The distance to the site's neighbours and change in volume per atom in this table belong to 20 point defects in crystals that contain germanium and result from calculations with r2SCAN in VASP.

<table>
<tr><th>crystal</th><th>crystal structure</th><th>defect</th><th>mean distance to neighbours (Å)</th><th>change in volume (%)</th></tr>
<tr><td>Si5GeN8</td><td>Cc</td><td>Ga-doped, cell of 28 atoms</td><td>1.8757</td><td>2.37</td></tr>
<tr><td>SiGe5</td><td>P3m1</td><td>10% Ga</td><td>2.4673</td><td>0.02</td></tr>
<tr><td>GeSnTeS</td><td>R3m</td><td>In-doped, cell of 28 atoms</td><td>2.7830</td><td>0.15</td></tr>
<tr><td>Ge</td><td>P6_3/mmc</td><td>3.12% Ga</td><td>2.4315</td><td>-0.02</td></tr>
<tr><td>Nb3Ge</td><td>Pm-3n</td><td>Ga-doped, cell of 32 atoms</td><td>2.8936</td><td>0.12</td></tr>
<tr><td>SiGe3</td><td>P-6m2</td><td>12.5% Sb</td><td>2.6302</td><td>2.64</td></tr>
<tr><td>Ca3GeS</td><td>Pnma</td><td>25% N</td><td>2.4718</td><td>-4.78</td></tr>
<tr><td>Si3GeC2</td><td>Cm</td><td>P-doped, cell of 24 atoms</td><td>1.8760</td><td>-0.11</td></tr>
<tr><td>Si2GeC</td><td>P3m1</td><td>Bi-doped, cell of 36 atoms</td><td>2.5341</td><td>2.42</td></tr>
<tr><td>GeO2</td><td>Pbcn</td><td>H-doped, cell of 24 atoms</td><td>1.9959</td><td>2.38</td></tr>
<tr><td>Li2AuGe</td><td>F-43m</td><td>Pd-doped, cell of 32 atoms</td><td>2.6199</td><td>-0.97</td></tr>
<tr><td>Si3Ge5</td><td>Cm</td><td>8.33% Sb</td><td>2.6066</td><td>2.24</td></tr>
<tr><td>Cr3Ge2</td><td>P-6m2</td><td>Si-doped, cell of 30 atoms</td><td>2.2931</td><td>-0.48</td></tr>
<tr><td>Si3Ge3Sn2</td><td>P3m1</td><td>8.33% Al</td><td>2.5443</td><td>0.47</td></tr>
<tr><td>GeSn2Te2Se</td><td>P3m1</td><td>As-doped, cell of 24 atoms</td><td>3.0169</td><td>-2.80</td></tr>
<tr><td>SiGe3Sn2</td><td>P3m1</td><td>Al-doped, cell of 24 atoms</td><td>2.4629</td><td>-1.87</td></tr>
<tr><td>SiGe</td><td>Cm</td><td>Mn-doped, cell of 36 atoms</td><td>2.4406</td><td>0.58</td></tr>
<tr><td>Si3Ge6SnPb2</td><td>P31m</td><td>Sb-doped, cell of 36 atoms</td><td>2.6337</td><td>0.08</td></tr>
<tr><td>Si5Ge7</td><td>Cm</td><td>Bi-doped, cell of 36 atoms</td><td>2.6624</td><td>2.20</td></tr>
<tr><td>GeSnO4</td><td>P-42_1m</td><td>Al-doped, cell of 24 atoms</td><td>1.9321</td><td>-3.19</td></tr>
</table>

Knowing the change in volume per atom of a crystal here tells you little about its distance to the site's neighbours. Of all entries, As-doped GeSn2Te2Se shows the largest distance to the site's neighbours (3.0169 Å) and Ga-doped Si5GeN8 the smallest (1.8757 Å).